**Results for crystals of the CsCl type: lattice parameter a and longitudinal speed of sound**

This table gives the lattice parameter a and longitudinal speed of sound of 14 crystals of the CsCl type. The values are results of calculations with PBEsol in Quantum ESPRESSO.

| crystal | a (Å) | longitudinal speed of sound (km/s) |
|---|---|---|
| AlNi | 2.862 | 6.77 |
| FeCo | 2.800 | 6.45 |
| NbMo | 3.192 | 6.05 |
| OsSi | 2.934 | 5.92 |
| FeRh | 2.968 | 5.86 |
| MnRh | 2.989 | 5.81 |
| ZrRu | 3.231 | 5.74 |
| AlPd | 3.044 | 5.59 |
| VW | 3.047 | 5.11 |
| YMg | 3.756 | 4.50 |
| YZn | 3.518 | 4.40 |
| BeAu | 2.927 | 4.20 |
| CaHg | 3.717 | 3.09 |
| CsI | 4.506 | 2.23 |

The longitudinal speed of sound reaches its maximum for AlNi and its minimum for CsI. The two values are 6.77 km/s and 2.23 km/s. Crystals with a higher longitudinal speed of sound tend to have a smaller lattice parameter a. The rule is not strict. Not every pair follows this. NbMo has a longitudinal speed of sound of 6.05 km/s, and BeAu one of 4.20 km/s. The lattice parameter a of NbMo is larger, however, at 3.192 Å compared with 2.927 Å.